### Computed lattice parameter c and mean nearest-neighbour distance of crystals of space group P4/m that contain oxygen

This table gives the lattice parameter c and mean nearest-neighbour distance of 8 crystals of space group P4/m that contain oxygen. The values are results of calculations with PET-OMat-S in UPET. The column for mean atomic mass is taken from the formula alone, not from the calculations.

```
crystal	c (Å)	mean atomic mass (u)	mean nearest-neighbour distance (Å)
Sr2ZrSnO6	4.1978	48.12	2.1988
Sr2TiSnO6	4.0786	43.78	2.1265
Li2TaSbO6	3.9423	41.26	2.0631
Li2TaNbO6	3.9534	38.37	2.0688
Li2TaAsO6	3.8651	36.57	1.9682
Li2TaVO6	3.8684	34.18	1.9964
Li2TaPO6	3.8423	32.18	1.8861
Li2VSbO6	3.8491	28.26	1.9911
```

Among these crystals, the lattice parameter c of Sr2ZrSnO6 is largest, namely 4.1978 Å. That of Li2TaPO6 is smallest, namely 3.8423 Å. Crystals with a larger lattice parameter c tend to have a larger mean nearest-neighbour distance as well. The rule is not strict. Li2TaAsO6 is an exception. Its lattice parameter c is larger than that of Li2VSbO6 (3.8651 Å against 3.8491 Å). Yet its mean nearest-neighbour distance, 1.9682 Å, is smaller than that of Li2VSbO6, 1.9911 Å. The series Li2TaPO6 3.8423 Å, Li2TaAsO6 3.8651 Å, Li2TaSbO6 3.9423 Å follows one group downwards. At each step the lattice parameter c becomes larger.